Below are effective hole mass, elastic constant C12 and minimum optical phonon frequency of 16 crystals of space group P3m1. All values were calculated with PBE using CP2K.

| crystal | hole mass (mₑ) | C12 (GPa) | min. optical phonon at Γ (cm⁻¹) |
|---|---|---|---|
| Sn2PbC3 | 0.1 | 52.19 | 69.05 |
| SiGe | 0.1 | 39.77 | 64.73 |
| ZnHgS2 | 0.2 | 42.93 | 69.24 |
| ZnCdHgS3 | 0.2 | 40.41 | 30.75 |
| B3BiSbAs | 0.2 | 40.12 | 71.21 |
| Al2InSbP2 | 0.2 | 37.26 | 47.37 |
| ScGaAsN | 0.2 | 76.94 | 135.02 |
| Al3As2P | 0.3 | 42.85 | 69.66 |
| Ge2PbC3 | 0.3 | 58.84 | 83.18 |
| AlB2SbP2 | 0.3 | 46.03 | 100.47 |
| Al3AsP2 | 0.3 | 45.99 | 80.43 |
| B2PN | 0.3 | 91.42 | 279.26 |
| AlB2PN2 | 0.4 | 148.27 | 205.21 |
| SiSnC2 | 0.5 | 79.88 | 87.51 |
| GaAlN2 | 0.6 | 117.04 | 198.03 |
| CdPbSe2 | 0.6 | 25.15 | 14.30 |

The elastic constant C12 is highest for AlB2PN2 at 148.27 GPa and lowest for CdPbSe2 at 25.15 GPa. As a rule, the entries with higher elastic constants C12 also show higher minimum optical phonon frequencies. Counterexample: Sn2PbC3, elastic constant C12 52.19 GPa, minimum optical phonon frequency 69.05 cm⁻¹, against B3BiSbAs, elastic constant C12 40.12 GPa, minimum optical phonon frequency 71.21 cm⁻¹. The elastic constant C12 is higher for Sn2PbC3, the minimum optical phonon frequency lower. 4 entries contain nitrogen. Their elastic constant C12 averages 108.42 GPa, compared with 45.95 GPa for the others.

Calculations of this kind do not show whether all of these crystals can be made. Some of them exist only on paper.